For 14 crystals that contain aluminium, I calculated the mean nearest-neighbour distance and density with PBEsol in VASP, and the results are in the table below. The average atomic mass column needs no calculation beyond the formula itself.

```
crystal      structure  mean nearest-neighbour distance (Å)  density (g/cm³)  mean atomic mass (u)
Al3InAg2          Fmm2                                 2.72            6.214                  68.6
AlNiAg3             Cm                                 2.69            8.969                  81.9
Al5Cu3Ag2         C2/m                                 2.49            6.008                  54.1
MnAl2Ni3        I4/mmm                                 2.47            6.753                  47.5
AlCo4             R-3m                                 2.43            7.956                  52.5
AlGa2InAsP3       Ima2                                 2.40            4.228                  56.1
AlNi4As3         P-3m1                                 2.39            7.340                  60.8
Al2GaBAs3N        Amm2                                 2.01            4.508                  46.7
VMnAlB2           C2/m                                 2.01            5.467                  30.9
Al2GaIn3N6          Cm                                 1.96            5.849                  46.0
CaTiAl2O6       P4/mmm                                 1.95            4.145                  23.8
BaAl2RuO6          R32                                 1.94            5.885                  38.8
ScAl3Ga2N6        P3m1                                 1.93            4.249                  29.1
YAl3B2N6          P3m1                                 1.85            3.657                  23.0
```

Looking at mean nearest-neighbour distance, Al3InAg2 comes out highest at 2.72 Å and YAl3B2N6 lowest at 1.85 Å. There is a tendency for a higher mean atomic mass to come with a larger mean nearest-neighbour distance. Compare AlNi4As3 with MnAl2Ni3. The mean atomic mass of AlNi4As3 is higher (60.8 u against 47.5 u), and still its mean nearest-neighbour distance of 2.39 Å is smaller than that of MnAl2Ni3, which is 2.47 Å.